## Table of mean nearest-neighbour distance and electron affinity for films with (11-20) faces

This table gives the mean nearest-neighbour distance and electron affinity of 13 films with (11-20) faces. The values are results of calculations with PBEsol in GPAW.

\begin{tabular}{lrrrr}
\hline
crystal & crystal structure & film & mean nearest-neighbour distance (Å) & electron affinity (eV) \\
\hline
CdGeN2(11-20) & P3m1 & 8.2 Å & 1.92 & 4.957 \\
CdSiTeC(11-20) & P3m1 & 5.8 Å & 2.07 & 4.517 \\
Ge5C(11-20) & P3m1 & 7.5 Å & 2.22 & 4.492 \\
AlGeP(11-20) & P3m1 & 9.8 Å & 2.37 & 4.784 \\
Al3As2P(11-20) & P3m1 & 7.9 Å & 2.39 & 4.398 \\
GaInSbAs(11-20) & R3m & 4.3 Å & 2.52 & 3.746 \\
In2AsP(11-20) & P3m1 & 6.3 Å & 2.55 & 4.294 \\
Cd2PI(11-20) & P3m1 & 8.7 Å & 2.56 & 3.941 \\
In4BiSbP2(11-20) & – & 9 Å, Bi at the surface & 2.61 & 3.744 \\
Cs2O(11-20) & R-3m & 8.2 Å & 2.63 & 1.284 \\
GeSnTeSe(11-20) & R3m & 8.3 Å & 2.68 & 4.107 \\
PbS(11-20) & NiAs type & 8.1 Å & 2.75 & 3.644 \\
TlBiTeSe(11-20) & R3m & 6.6 Å & 2.83 & 4.179 \\
\hline
\end{tabular}

Among these crystals, the electron affinity of CdGeN2(11-20) is largest, namely 4.957 eV. That of Cs2O(11-20) is smallest, namely 1.284 eV. On the whole, the mean nearest-neighbour distance is smaller where the electron affinity is larger. This is a tendency, not a law. Not every pair follows this. TlBiTeSe(11-20) has an electron affinity of 4.179 eV, and In4BiSbP2(11-20) one of 3.744 eV. The mean nearest-neighbour distance of TlBiTeSe(11-20) is larger, however, at 2.83 Å compared with 2.61 Å.